The table holds 12 crystals of space group Cmc2_1 with their formation energy, density, volume per atom and band gap, all calculated with PBEsol using Quantum ESPRESSO 7.5.

| crystal | formation energy (eV/atom) | density (g/cm³) | volume per atom (Å³) | band gap (eV) |
|---|---|---|---|---|
| Ba2InSbSe5 | -1.184 | 5.7 | 29.23 | 0.7 |
| Ba2YInSe5 | -1.647 | 5.6 | 28.96 | 1.1 |
| Cd2HgS3 | -0.476 | 5.8 | 25.04 | 0.5 |
| Si2As2O | -0.692 | 3.7 | 19.71 | 1.0 |
| Si2P2O | -0.812 | 2.5 | 17.98 | 1.2 |
| MgCd3O4 | -1.417 | 5.9 | 14.96 | 0.4 |
| BaZnF4 | -3.109 | 5.2 | 14.81 | 4.6 |
| MoP2 | -0.637 | 6.1 | 14.34 | 0.0 |
| Zn3SO2 | -1.219 | 5.2 | 13.84 | 1.3 |
| Si2N2O | -1.766 | 2.8 | 11.99 | 5.0 |
| TaAlO4 | -2.767 | 6.3 | 11.86 | 3.3 |
| Sc2SiO5 | -3.234 | 3.6 | 11.33 | 3.9 |

Si2N2O has the largest band gap in the table (5.0 eV), and MoP2 has the smallest band gap (0.0 eV). On the whole the band gap falls as the formation energy rises, with some exceptions. I note Si2As2O as an exception. Against MgCd3O4, it has the higher formation energy (-0.692 eV/atom against -1.417 eV/atom), while its band gap is larger (1.0 eV against 0.4 eV). I followed one element down its group: Si2N2O 5.0 eV, Si2P2O 1.2 eV, Si2As2O 1.0 eV. The band gap falls at every step.